Density and Debye temperature of crystals of space group Amm2

The table lists 9 crystals of space group Amm2 with their density and Debye temperature. All values were calculated with SevenNet-0 in SevenNet.

| crystal | density (g/cm³) | elastic Debye temperature (K) |
|---|---|---|
| Zr3TiSe8 | 4.33 | 151.02 |
| Li2TaNbO6 | 4.34 | 289.53 |
| In4SbP3 | 4.85 | 206.10 |
| Si3Ge4Pb | 4.91 | 159.03 |
| La2SiGe | 5.95 | 211.53 |
| MnNi2Pd3Ge3 | 9.15 | 208.64 |
| Ta2NbP3 | 9.46 | 383.34 |
| W2Si3Ge | 10.28 | 327.68 |
| HfTaNbN3 | 12.05 | 500.70 |

Compare the Debye temperature with the density. In most cases the crystal whose Debye temperature is higher also has the higher density. Compare Li2TaNbO6 and Si3Ge4Pb. Li2TaNbO6 has the higher Debye temperature, 289.53 K against 159.03 K. But its density, 4.34 g/cm³, is lower than the 4.91 g/cm³ of Si3Ge4Pb. HfTaNbN3 has the highest density in the table, at 12.05 g/cm³. Zr3TiSe8 has the lowest density, at 4.33 g/cm³.